The table below lists the outward shift of the neighbours, maximum shift of a host atom and density of states near the Fermi level of 6 point defects in crystals that contain nitrogen, as I calculated them with r2SCAN in VASP 6.6.1.

```
crystal      crystal structure                                            defect  mean outward shift of neighbours (Å)  max. shift of a host atom (Å)  DOS within 0.4 eV of the Fermi level (states/eV per atom)
Al4PN3                    P3m1  P-on-Al antisite (site 4 of 4), cell of 32 atoms                                  0.64                          0.638                                                       0.01
Al3In3As2N4               P3m1        Al vacancy (site 3 of 3), cell of 35 atoms                                 -0.32                          0.362                                                       0.10
HfTi2CN2                  Imm2                      Hf vacancy, cell of 29 atoms                                  0.07                          0.145                                                       0.27
ZrTiN2                    Cmmm        Ti vacancy (site 2 of 2), cell of 31 atoms                                  0.10                          0.147                                                       0.34
HfTi2N3                  P-3m1               Hf-on-Ti antisite, cell of 24 atoms                                  0.03                          0.053                                                       0.35
Hf8N5                    P-4m2         N vacancy (site 1 of 4), cell of 25 atoms                                  0.03                          0.071                                                       0.49
```

In most pairs of crystals, the one with the higher density of states near the Fermi level has the smaller maximum shift of a host atom. I note the Ti vacancy in ZrTiN2 and the Hf vacancy in HfTi2CN2 as one departure from the rule. The density of states near the Fermi level of the Ti vacancy in ZrTiN2 (0.34 states/eV per atom) is higher than that of the Hf vacancy in HfTi2CN2 (0.27 states/eV per atom), and still its maximum shift of a host atom, 0.147 Å, is larger than 0.145 Å.